**Calculated minimum direct gaps for crystals of four elements**

For 19 crystals of four elements, the table gives the minimum direct gaps as calculated with PBE. The calculations were run in CP2K. I should mention that the geometries were relaxed with PBEsol before these calculations were done. The mean atomic mass column does not come from the calculations but from the chemical formula.

| crystal | mean atomic mass (u) | minimum direct gap (eV) |
|---|---|---|
| Cs2NaInF6 (Fm-3m) | 52 | 5.7 |
| MgTi2P2O10 (P2_1/c) | 23 | 3.3 |
| Mg6WSeO12 (R-3) | 30 | 3.0 |
| Zr2HfSnO8 (Amm2) | 51 | 3.0 |
| LuAl2BiO6 (P4/mmm) | 53 | 2.7 |
| Sr2CaTi3O9 (P4/mmm) | 34 | 2.3 |
| ZrHfTi2O8 (C222) | 41 | 2.2 |
| Mg4SiPbO8 (F-43m) | 33 | 2.2 |
| NaHf2SbO6 (I-42m) | 60 | 1.9 |
| Zr2AuIrSn2 (R3m) | 135 | 1.5 |
| Al3InHg2Se8 (C2) | 88 | 1.3 |
| NbSn2SbO6 (Amm2) | 55 | 1.3 |
| SiGeSn2O8 (Cmm2) | 39 | 1.3 |
| BaZrFe2O6 (R3) | 44 | 1.2 |
| AlGa7As5P3 (Cm) | 61 | 0.9 |
| MgZnCd2O4 (Amm2) | 47 | 0.4 |
| YSc2AlN4 (I-4m2) | 33 | 0.4 |
| Sc3AlInN5 (I4mm) | 35 | 0.4 |
| YSc4InN6 (P4mm) | 39 | 0.2 |

The minimum direct gap ranges from 0.2 eV for YSc4InN6 to 5.7 eV for Cs2NaInF6. The minimum direct gap does not follow the mean atomic mass in any obvious pattern here. Compare Cs2NaInF6 and Zr2HfSnO8. Their mean atomic masses are 52 u and 51 u, nearly equal, but their minimum direct gaps are 5.7 eV and 3.0 eV. One limitation is that calculations of this kind can't tell whether all these crystals can be made. Some of them have only been described on paper.